Maximum gap near the Fermi level, substitution energy and distance to the site's neighbours of chlorine-doped crystals

The maximum gap near the Fermi level, substitution energy and distance to the site's neighbours given here for 17 chlorine-doped crystals are results of PBEsol calculations carried out with VASP 6.6.1.

| crystal | crystal structure | defect | max. gap near the Fermi level (eV) | substitution energy (eV) | mean distance to neighbours (Å) |
|---|---|---|---|---|---|
| Al3GaO6 | R3 | Cl-doped, cell of 40 atoms | 3.764 | 7.304 | 2.2723 |
| AlGaO3 | R32 | Cl-doped, cell of 40 atoms | 3.506 | 6.908 | 2.2637 |
| ScAlIn2O6 | P-6m2 | Cl-doped, cell of 30 atoms | 1.837 | 4.407 | 2.2422 |
| SnSiO4 | Cmmm | Cl-doped, cell of 24 atoms | 0.754 | 3.597 | 2.5202 |
| LaTa3O9 | C2/m | Cl-doped, cell of 26 atoms | 2.497 | 3.235 | 2.4277 |
| HfTi3O8 | C222 | Cl-doped, cell of 36 atoms | 2.414 | 3.104 | 2.4288 |
| TaNbO5 | Pmc2_1 | Cl-doped, cell of 28 atoms | 1.931 | 2.866 | 2.5862 |
| ZnS | zinc blende | Cl-doped, cell of 32 atoms | 1.952 | 1.741 | 2.5422 |
| BeSe | zinc blende | Cl-doped, cell of 54 atoms | 2.466 | 1.596 | 2.3362 |
| HfSO | P2_13 | Cl-doped, cell of 24 atoms | 2.772 | 1.077 | 2.8826 |
| CoSbS | P2_13 | Cl-doped, cell of 24 atoms | 0.374 | 1.022 | 2.4458 |
| MgCdS2 | R3m | Cl-doped, cell of 28 atoms | 1.661 | 0.971 | 2.7049 |
| Mg2MnSe3 | Immm | Cl-doped, cell of 36 atoms | 0.884 | 0.355 | 2.8101 |
| Cd4TeSeS2 | Pmm2 | Cl-doped, cell of 32 atoms | 0.246 | 0.298 | 2.7722 |
| MnSe | R-3m | Cl-doped, cell of 28 atoms | 0.531 | 0.144 | 2.8045 |
| LiGaS2 | P-3m1 | Cl-doped, cell of 36 atoms | 1.415 | −0.218 | 2.6574 |
| K3SbSe4 | R3c | Cl-doped, cell of 32 atoms | 0.795 | −1.026 | 3.1618 |

Among the crystals listed, the maximum gap near the Fermi level is largest for Cl-doped Al3GaO6 at 3.764 eV and smallest for Cl-doped Cd4TeSeS2 at 0.246 eV. Where the substitution energy is higher, the maximum gap near the Fermi level is usually larger too. Cl-doped ScAlIn2O6 does not follow this tendency. Compared with Cl-doped HfSO, it has the higher substitution energy (4.407 eV against 1.077 eV), but the smaller maximum gap near the Fermi level (1.837 eV against 2.772 eV). Averaged over the 3 crystals that contain aluminium, the maximum gap near the Fermi level is 3.036 eV. Over the other crystals it is 1.478 eV.

All defects are taken as neutral. Their energies are given for atoms exchanged with the pure elements.